We calculate the elastic constant C44, density and volume per atom of 14 crystals of two elements. We use PET-OMat-S and run the calculations in UPET 0.3.1. The table below shows the results. The formula fixes the mean atomic mass. The calculations do not produce it.

\begin{tabular}{lrrrrr}
\hline
crystal & structure & C44 (GPa) & mean atomic mass (u) & density (g/cm³) & volume per atom (Å³) \\
\hline
Ag4Pt & R-3m & 22.75 & 125.31 & 12.155 & 17.1 \\
HfSi2 & P6\_422 & 62.93 & 78.22 & 7.967 & 16.3 \\
AlPd & CsCl type & 78.29 & 66.70 & 7.609 & 14.6 \\
Nb3P & I-42m & 65.77 & 77.42 & 7.710 & 16.7 \\
TiMo3 & P4/mmm & 31.71 & 83.93 & 8.866 & 15.7 \\
AlMo3 & Fm-3m & 87.14 & 78.71 & 8.429 & 15.5 \\
CoCu2 & P-3m1 & 50.82 & 62.01 & 8.981 & 11.5 \\
Fe11Ni & P-6m2 & 103.20 & 56.08 & 9.030 & 10.3 \\
ZrRh & CsCl type & 38.80 & 97.07 & 9.016 & 17.9 \\
Mo3Te & Fm-3m & 25.30 & 103.86 & 10.220 & 16.9 \\
CoCu3 & P4/mmm & 97.04 & 62.39 & 8.943 & 11.6 \\
Ir7Sb & Fm-3m & 191.23 & 183.41 & 20.118 & 15.1 \\
Ta2Ag & I4/mcm & 6.55 & 156.59 & 14.289 & 18.2 \\
Be12Co & I4/mmm & 89.92 & 12.85 & 2.652 & 8.0 \\
\hline
\end{tabular}

- Crystals with a higher elastic constant C44 mostly have a smaller volume per atom.
- CoCu2 has an elastic constant C44 of 50.82 GPa and a volume per atom of 11.5 Å³. AlMo3 has a higher elastic constant C44, 87.14 GPa. Its volume per atom, 15.5 Å³, is nonetheless larger. This pair goes against the trend.
- Ir7Sb and Be12Co also break the trend. Ir7Sb has the higher elastic constant C44, 191.23 GPa against 89.92 GPa. Yet its volume per atom is larger than that of Be12Co, 15.1 Å³ against 8.0 Å³.
- At the top of the elastic constant C44 scale stands Ir7Sb, with 191.23 GPa. At the bottom stands Ta2Ag, with 6.55 GPa.